## Crystals that contain oxygen and their calculated effective electron mass and minimum direct gap

For 11 crystals that contain oxygen the table gives effective electron mass and minimum direct gap. The numbers were calculated with GLLB-SC, run in GPAW 26.7.0. Before these calculations, the structures had been relaxed with PBE. The formula alone gives the mean atomic mass. It does not depend on the calculations.

| crystal | electron mass (mₑ) | minimum direct gap (eV) | mean atomic mass (u) |
|---|---|---|---|
| ZrSi2O6 (C2) | 0.64 | 9.081 | 27.0 |
| MgZnO2 (Cm) | 0.35 | 4.151 | 30.4 |
| Li2GeTeO6 (R3) | 0.55 | 3.522 | 31.0 |
| NaLiNb2O6 (R3) | 1.55 | 5.644 | 31.2 |
| ZrSiGeO6 (P2) | 0.86 | 8.253 | 32.0 |
| YScO3 (P6_3/mmc) | 1.01 | 6.301 | 36.4 |
| GaInO3 (R3c) | 0.23 | 3.379 | 46.5 |
| SnO2 (P4_2/mnm) | 0.23 | 2.594 | 50.2 |
| ZrHfO4 (P-4m2) | 1.14 | 7.465 | 55.6 |
| Na2HgO2 (I4/mmm) | 0.75 | 4.009 | 55.7 |
| BaCaSeO (P4/mmm) | 0.44 | 4.016 | 68.1 |

Sort by minimum direct gap and the effective electron mass mostly climbs along, though a few crystals step out of line. Take ZrSi2O6 and NaLiNb2O6: the minimum direct gap is larger for ZrSi2O6 (9.081 eV against 5.644 eV), but the effective electron mass is smaller (0.64 mₑ against 1.55 mₑ). Averaged over the 3 crystals that contain zirconium, the minimum direct gap is 8.266 eV, against 4.202 eV for the rest. The minimum direct gap spans from SnO2, at 2.594 eV, to ZrSi2O6, at 9.081 eV.